**The calculated distance to the site's neighbours, gap between filled and empty levels and change in volume per atom of a set of titanium-doped crystals**

Using r2SCAN+D3(BJ) in VASP 6.6.1, we calculated the distance to the site's neighbours, gap between filled and empty levels and change in volume per atom of 8 titanium-doped crystals, and the results are collected in the table below.

```
crystal,crystal structure,defect,mean distance to neighbours (Å),gap between filled and empty levels (eV),change in volume (%)
BiSb3Te5Se,R3m,"Ti-doped, cell of 30 atoms",2.871,0.000,-1.36
Sb2Te2Se,R3m,"Ti-doped, cell of 35 atoms",2.761,0.000,-1.24
Sb2Se3,Pnma,"Ti-doped, cell of 40 atoms",2.637,0.380,-1.84
ZrSnSe4,P-3m1,"Ti-doped, cell of 24 atoms",2.604,0.061,-1.78
ZrSe2,CdI2 type,"Ti-doped, cell of 27 atoms",2.588,0.487,-1.47
Zr2HfSe6,P-31m,"Ti-doped, cell of 27 atoms",2.588,0.533,-1.49
Zr2HfS6,P-3m1,"Ti-doped, cell of 36 atoms",2.468,0.995,-1.14
HfSnS4,P-3m1,"Ti-doped, cell of 24 atoms",2.463,1.032,-1.67
```

Where the gap between filled and empty levels is larger, the distance to the site's neighbours is usually smaller. The trend is not without exceptions. The gap between filled and empty levels of Ti-doped Sb2Se3 is larger than that of Ti-doped ZrSnSe4, 0.380 eV compared with 0.061 eV, but the distance to the site's neighbours of Ti-doped Sb2Se3 is larger: 2.637 Å against 2.604 Å. The 3 crystals that contain hafnium have a mean gap between filled and empty levels of 0.853 eV, against 0.186 eV for the rest.